### Computed volume per atom and Young's modulus across crystals of space group Cmmm

The table below lists the volume per atom and Young's modulus of 17 crystals of space group Cmmm. All values were calculated with PET-OMat-S in UPET 0.3.1.

```
crystal     volume per atom (Å³)  Young's modulus (GPa)
SnSiO4                      10.2                    299
VW3                         15.5                    291
MoS2O9                      11.7                    291
TiNb2Co9                    11.9                    272
YZr2InN4                    12.9                    262
CoNi9Pt2                    11.7                    234
MnFe14Co                    11.4                    210
MnFe3                       11.3                    208
MnFeCo                      11.4                    207
Al4NiCuIr2                  13.2                    206
Zr2GaInN4                   12.2                    183
VBrN                        15.2                    146
Ir3RuSi8                    15.6                    129
FeNiF4                      12.2                     99
SrEuAl8                     21.8                     66
In4SbAs2P                   24.4                     52
K4NaAgCl6                   29.3                     24
```

The largest volume per atom in this set belongs to K4NaAgCl6 (29.3 Å³) and the smallest to SnSiO4 (10.2 Å³). Crystals with a larger volume per atom tend to have a lower Young's modulus. Compare VW3 with MnFeCo: although VW3 has the larger volume per atom, 15.5 Å³ as opposed to 11.4 Å³, its Young's modulus (291 GPa) is higher than that of MnFeCo (207 GPa). Although VW3 (15.5 Å³) and VBrN (15.2 Å³) hardly differ in volume per atom, the Young's modulus is 291 GPa for the first and 146 GPa for the second.